Here 11 crystals of space group P-4m2 are set side by side by their elastic constant C11, c-axis lattice thermal conductivity at 300 K and longitudinal speed of sound. Every value was computed with PET-MAD-S 1.6 using UPET.

```
crystal     C11 (GPa)  c-axis lattice thermal conductivity at 300 K (W/(m K))  longitudinal speed of sound (km/s)
MgHgSe2            72                                                    1.09                                3.44
Al2GaInSb4         86                                                   11.79                                4.06
MgZnSe2            91                                                   15.61                                4.47
YGaN2             236                                                   20.51                                6.08
AlInAs2           111                                                   21.10                                4.69
AlInP2            130                                                   25.30                                5.73
GaAlP2            153                                                   39.15                                6.67
Al4AsP3           146                                                   41.10                                7.11
ScInN2            231                                                   45.47                                6.24
ScAlN2            297                                                   67.99                                8.77
Si3Ge             160                                                   71.67                                6.98
```

MgHgSe2 has the lowest elastic constant C11 in the table (72 GPa), and ScAlN2 the highest (297 GPa). As a rule, crystals with a higher elastic constant C11 here also have a higher longitudinal speed of sound, though the pattern is not without exceptions. The comparison between YGaN2 and Al4AsP3 breaks the pattern. The elastic constant C11 is 236 GPa for YGaN2 and 146 GPa for Al4AsP3, but the longitudinal speed of sound of YGaN2, 6.08 km/s, is lower than the 7.11 km/s found for Al4AsP3. The 3 crystals in the table that contain nitrogen have a mean elastic constant C11 of 255 GPa, compared with 119 GPa for the rest.